**Table of formation energy and net spin moment per atom for crystals that contain copper**

Listed here are 10 crystals that contain copper with their formation energy and net spin moment per atom, calculated at the PBE+U level using VASP. I obtained the mean atomic mass from the formula, not from the calculations. Calculations of this kind do not show whether all of these crystals can be made, and some of them exist only on paper.

```
crystal     structure  mean atomic mass (u)  formation energy (eV/atom)  net moment per atom (μB)
VCu2AgO4         C2/c                 43.74                      -1.339                       0.0
CaFeCuF7         C2/c                 29.25                      -2.849                       0.0
KV4Cu3O12         R-3                 31.27                      -1.907                       0.0
V8ZnCu3O16         C2                 32.84                      -2.136                       0.0
FeNi4CuO8       F-43m                 34.44                      -1.160                       0.1
Mn5CuF12         Cmmm                 31.46                      -2.774                       0.2
InCoCu2F7        Imma                 39.44                      -2.020                       0.3
EuLuCuS3         Cmcm                 81.11                      -1.926                       1.2
GdCu2P2        P4/nmm                 69.26                      -0.621                       1.4
Gd4CuSn8         Pmm2                126.33                      -0.527                       2.2
```

- Crystals that contain oxygen, of which there are 4, average 0.0 μB in net spin moment per atom, while the others average 0.9 μB.
- Crystals with a larger net spin moment per atom mostly have a higher mean atomic mass as well.
- Compared with VCu2AgO4, Mn5CuF12 has a larger net spin moment per atom, 0.2 μB against 0.0 μB. Its mean atomic mass, however, is lower: 31.46 u for Mn5CuF12 and 43.74 u for VCu2AgO4.